This table holds density and volume per atom for 10 crystals that contain barium. The values come from PBEsol calculations run in VASP 6.6.1. The mean atomic mass needs no calculation, since the formula already fixes it.

| crystal | mean atomic mass (u) | density (g/cm³) | volume per atom (Å³) |
|---|---|---|---|
| Ba2SeS (P4/mmm) | 96.4 | 4.784 | 33.5 |
| BaSrZr2Te6 (P-6m2) | 117.3 | 5.980 | 32.6 |
| BaCaMn2Bi4 (P4mm) | 140.4 | 8.206 | 28.4 |
| Ba3SrTaNbS9 (P3m1) | 70.8 | 4.420 | 26.6 |
| BaEuCoAgAs2 (Pmm2) | 101.0 | 7.191 | 23.3 |
| Ba2Ag2O3 (C2/m) | 76.9 | 5.800 | 22.0 |
| BaMnAu2 (P4/mmm) | 146.6 | 11.075 | 22.0 |
| BaPd2SbN (P4mm) | 97.2 | 7.848 | 20.6 |
| Ba2Li3LaO7 (Pmmm) | 42.0 | 5.151 | 13.5 |
| Ba3Sr5Ti8O24 (P4/mmm) | 40.4 | 5.552 | 12.1 |

In most pairs, the crystal with the higher mean atomic mass also has the higher density. The tendency does not hold for Ba2SeS and Ba3Sr5Ti8O24. The mean atomic mass of Ba2SeS is higher, at 96.4 u against 40.4 u, but its density is lower: 4.784 g/cm³ against 5.552 g/cm³. Density is mean atomic mass over volume per atom, so the larger volume per atom of Ba2SeS (33.5 Å³ against 12.1 Å³ for Ba3Sr5Ti8O24) makes it less dense than Ba3Sr5Ti8O24 despite its heavier atoms. For Ba2SeS and BaPd2SbN the mean atomic mass is almost the same, 96.4 u and 97.2 u, but the densities differ clearly, at 4.784 g/cm³ and 7.848 g/cm³. No crystal here exceeds the density of BaMnAu2, which is 11.075 g/cm³, and none falls below that of Ba3SrTaNbS9, which is 4.420 g/cm³. Of the crystals in the table, 3 contain strontium. Their mean density is 5.317 g/cm³, and that of the others is 7.151 g/cm³.